Calculations with PBEsol in Quantum ESPRESSO 7.5 gave the band gap and mean nearest-neighbour distance shown here. The table contains 6 sheets that contain tin.

```
crystal	band gap (eV)	mean nearest-neighbour distance (Å)
CdSnS3	0.000	2.544
Hf2GeSnO6	3.155	2.049
SnPb3I8	2.084	3.195
ZnSn5O6	2.646	2.118
Pt2SnTeSe3S2	1.478	2.474
BaSn3O4	1.889	2.191
```

SnPb3I8 has the largest mean nearest-neighbour distance, with 3.195 Å. Hf2GeSnO6 has the smallest, with 2.049 Å. The mean nearest-neighbour distance mostly falls as the band gap rises. Crystals with a larger band gap usually show a smaller mean nearest-neighbour distance. SnPb3I8 and Pt2SnTeSe3S2 form an exception. The band gap of SnPb3I8 is 2.084 eV, against 1.478 eV for Pt2SnTeSe3S2. The mean nearest-neighbour distance of SnPb3I8 is 3.195 Å, which is larger than the 2.474 Å of Pt2SnTeSe3S2.